# Calculated net spin moments per atom for crystals of space group P-3m1

For 14 crystals of space group P-3m1, the net spin moments per atom were calculated with r2SCAN in the unnamed code, and the results are collected below. All structures had been relaxed with PBEsol before the properties were calculated with a different method. The mean atomic mass listed here follows from the formula and is not an outcome of the calculations.

| crystal | mean atomic mass (u) | net moment per atom (μB) |
|---|---|---|
| CrMo3N4 | 49 | 0.0 |
| CdCu2SnO4 | 53 | 0.1 |
| LaCeCu2Sn2 | 107 | 0.2 |
| Sr2MnGeO6 | 40 | 0.3 |
| ZnFeSb2 | 91 | 0.4 |
| YTi2Si2 | 48 | 0.5 |
| LaYMn2O6 | 43 | 0.8 |
| AlCo2 | 48 | 0.9 |
| LaYFe2O6 | 44 | 1.0 |
| EuCd2As2 | 105 | 1.4 |
| EuZn2As2 | 87 | 1.4 |
| EuZn2P2 | 69 | 1.4 |
| Gd2O3 | 72 | 2.8 |
| Gd2SeO2 | 85 | 2.8 |

LaCeCu2Sn2 and EuCd2As2 have nearly the same mean atomic mass, 107 u and 105 u, but clearly different net spin moments per atom, 0.2 μB and 1.4 μB. Knowing the mean atomic mass of one of these crystals tells us little about its net spin moment per atom.